Calculated mean nearest-neighbour distance, minimum optical phonon frequency and maximum zone-centre phonon frequency without LO shift of crystals that contain lithium

Calculations with PBE+D3(BJ) in VASP 6.6.1 supply the mean nearest-neighbour distance, minimum optical phonon frequency and maximum zone-centre phonon frequency without LO shift of the 9 crystals that contain lithium shown below.

```
crystal,mean nearest-neighbour distance (Å),min. optical phonon at Γ (cm⁻¹),"max. phonon at Γ, no LO shift (cm⁻¹)"
LiBiBr4 (R-3m),2.877,19,221.9
LiZn2 (P6/mmm),2.539,-54,320.3
Li2AuSb (F-43m),2.801,101,322.5
LiCuBr2 (P-4m2),2.483,76,341.2
LiBiO2 (P4mm),2.052,218,476.5
LiTlSO (P4/nmm),2.333,-97,501.2
LiGaNCl (R3m),2.125,35,554.8
LiAlNCl (R3m),2.131,83,642.4
KLiH2O2 (C2),1.386,-171,3712.3
```

At the upper end of the range in mean nearest-neighbour distance stands LiBiBr4, with 2.877 Å. At the lower end stands KLiH2O2, with 1.386 Å. Taken as a whole, the table shows a smaller mean nearest-neighbour distance for crystals whose maximum zone-centre phonon frequency without LO shift is higher. An exception is found in LiAlNCl and LiBiO2. The maximum zone-centre phonon frequency without LO shift of LiAlNCl is higher (642.4 cm⁻¹ against 476.5 cm⁻¹), but its mean nearest-neighbour distance, at 2.131 Å, is larger than that of LiBiO2, at 2.052 Å. By convention, an imaginary phonon frequency is reported in the table as a negative value. A structure that shows one is not stable in this form. Whether each of these crystals can actually be prepared is not established by such calculations. Some are known only as theoretical structures.